## Calculated density of states near the Fermi level and substitution energy across point defects in crystals that contain tantalum

For 11 point defects in crystals that contain tantalum, the table gives the density of states near the Fermi level and substitution energy that the unnamed code yields at the r2SCAN+rVV10 level.

```
crystal     crystal structure                      defect  DOS within 0.4 eV of the Fermi level (states/eV per atom)  substitution energy (eV)
Ta5NbN6                    Cm  Ru-doped, cell of 24 atoms                                                      0.218                       4.6
ZrHf2Ta3N6               P3m1   P-doped, cell of 48 atoms                                                      0.283                       3.9
Ta2Nb2C3                  R3m  Mn-doped, cell of 28 atoms                                                      0.325                       1.0
TaAl5Rh4               P4/mmm  Zn-doped, cell of 40 atoms                                                      0.269                       1.0
TaAlCoRu                 P4mm  Ni-doped, cell of 32 atoms                                                      0.605                       0.9
Ta2Si                  I4/mcm  As-doped, cell of 24 atoms                                                      0.548                       0.9
TaW3Te4Se4               P3m1  Br-doped, cell of 36 atoms                                                      0.360                       0.6
Ta                        bcc  Cr-doped, cell of 32 atoms                                                      1.206                       0.6
Ta3Au                   Pm-3n   W-doped, cell of 32 atoms                                                      1.051                       0.5
TaS2                      R3m  Br-doped, cell of 24 atoms                                                      0.403                      -0.2
TaMoC2                  P-6m2   N-doped, cell of 48 atoms                                                      0.454                      -2.1
```

Of all entries, Cr-doped Ta has the highest density of states near the Fermi level, at 1.206 states/eV per atom, and Ru-doped Ta5NbN6 has the lowest, at 0.218 states/eV per atom. A higher density of states near the Fermi level tends to go with a lower substitution energy in this set.

An exception is Cr-doped Ta, whose density of states near the Fermi level of 1.206 states/eV per atom is higher than that of N-doped TaMoC2 (0.454 states/eV per atom), while its substitution energy, 0.6 eV, is higher than that of N-doped TaMoC2, -2.1 eV. A similar exception appears for Ni-doped TaAlCoRu and Br-doped TaS2: the density of states near the Fermi level of Ni-doped TaAlCoRu is higher than that of Br-doped TaS2 (0.605 states/eV per atom against 0.403 states/eV per atom), but the substitution energy of Ni-doped TaAlCoRu is higher (0.9 eV against -0.2 eV).

Defect energies refer to neutral defects, with atoms exchanged with the pure elements.